The table lists the surface energy and work function of 9 films that contain cobalt, calculated with PBEsol in GPAW 26.7.0.

| crystal | crystal structure | film | surface energy (J/m²) | work function (eV) |
|---|---|---|---|---|
| AlCoNi(11-20) | P3m1 | 6.5 Å | 2.03 | 4.42 |
| Al2CoNi(001) | P2_1 | 9.1 Å | 2.73 | 4.48 |
| NbAlCoRu(110) | P4mm | 8.7 Å | 2.02 | 4.56 |
| CoGe(001) | P2_13 | 6.9 Å | 1.60 | 4.59 |
| HfCo2Si2(100) | I4/mmm | 5.5 Å | 2.86 | 4.63 |
| CoNiSi2(001) | P2_1 | 13.3 Å | 1.49 | 4.84 |
| Co2PtSi6(10-10) | P-3m1 | 9.9 Å | 1.85 | 4.99 |
| FeCo3(111) | Cu3Au type | 4.0 Å | 2.56 | 5.01 |
| CoNiB2(100) | Pmn2_1 | 4.5 Å | 3.15 | 5.35 |

In this table, work function and surface energy show no clear relation. At 3.15 J/m², the surface energy of CoNiB2(100) is the highest. At 1.49 J/m², that of CoNiSi2(001) is the lowest. With almost equal work function, 4.99 eV for Co2PtSi6(10-10) and 5.01 eV for FeCo3(111), the two still differ clearly in surface energy, 1.85 J/m² against 2.56 J/m².